# A table of net spin moment per atom and formation energy for crystals that contain aluminium

For 12 crystals that contain aluminium we calculated the net spin moment per atom and formation energy with PBE, using GPAW 26.7.0, and the results are collected in the table below. The mean atomic mass is not a result of the calculations but follows directly from the formula.

\begin{tabular}{lrrrr}
\hline
crystal & structure & net moment per atom (μB) & formation energy (eV/atom) & mean atomic mass (u) \\
\hline
Mn3Al3Ir2 & P-6m2 & 1.222 & -0.34 & 79 \\
MgMn6Al2GaAs3 & P-6m2 & 0.947 & -0.17 & 54 \\
Al2Co & P-3m1 & 0.468 & -0.03 & 38 \\
MnAl3O6 & R3 & 0.400 & -2.55 & 23 \\
CrAl3O6 & R3 & 0.300 & -2.68 & 23 \\
Al2Co & CdI2 type & 0.171 & -0.21 & 38 \\
Al5CoNiPt2Ru & Amm2 & 0.120 & -0.77 & 74 \\
TiAl2Co2W & P-4m2 & 0.115 & -0.23 & 67 \\
Ti2Al2Ni2CuRu & P4mm & 0.050 & -0.50 & 54 \\
Al8CoNi7 & Pmmm & 0.037 & -0.64 & 43 \\
AlCo & Imma & 0.030 & -0.27 & 43 \\
Al2Fe & P4/mmm & 0.000 & -0.30 & 37 \\
\hline
\end{tabular}

The largest net spin moment per atom in the table belongs to Mn3Al3Ir2, at 1.222 μB, while Al2Fe has the smallest, at 0.000 μB. Within this table, the formation energy and the net spin moment per atom show no clear relation to each other. For the 3 crystals that contain manganese, the mean net spin moment per atom comes to 0.856 μB, and for the rest it comes to 0.143 μB.